# Table of density, band gap and mean nearest-neighbour distance for crystals that contain oxygen

This table lists the density, band gap and mean nearest-neighbour distance of 8 crystals that contain oxygen, which I calculated with PBE+D3(BJ) in GPAW 26.7.0.

\begin{tabular}{lrrr}
\hline
crystal & density (g/cm³) & band gap (eV) & mean nearest-neighbour distance (Å) \\
\hline
Hg2O (Pn-3m) & 9.8 & 0.000 & 2.255 \\
PbO (Pmn2\_1) & 9.7 & 1.734 & 2.243 \\
AlBiO3 (R3m) & 8.4 & 2.573 & 1.951 \\
In2O3 (P-3m1) & 7.3 & 0.713 & 2.167 \\
WMoS2O2 (P-6m2) & 7.3 & 0.000 & 2.232 \\
Zn3In2O6 (P3m1) & 6.1 & 0.608 & 2.014 \\
Sb4TeSe4O (Cm) & 6.0 & 0.000 & 2.631 \\
ZnBeO2 (P3m1) & 4.7 & 2.181 & 1.726 \\
\hline
\end{tabular}

On the whole, a larger mean nearest-neighbour distance goes with a smaller band gap in this table. Against this tendency, the band gap of PbO (1.734 eV) is larger than that of Zn3In2O6 (0.608 eV), although PbO has a larger mean nearest-neighbour distance (2.243 Å against 2.014 Å). Hg2O and PbO have nearly the same mean nearest-neighbour distance (2.255 Å and 2.243 Å), but clearly different band gap: 0.000 eV against 1.734 eV.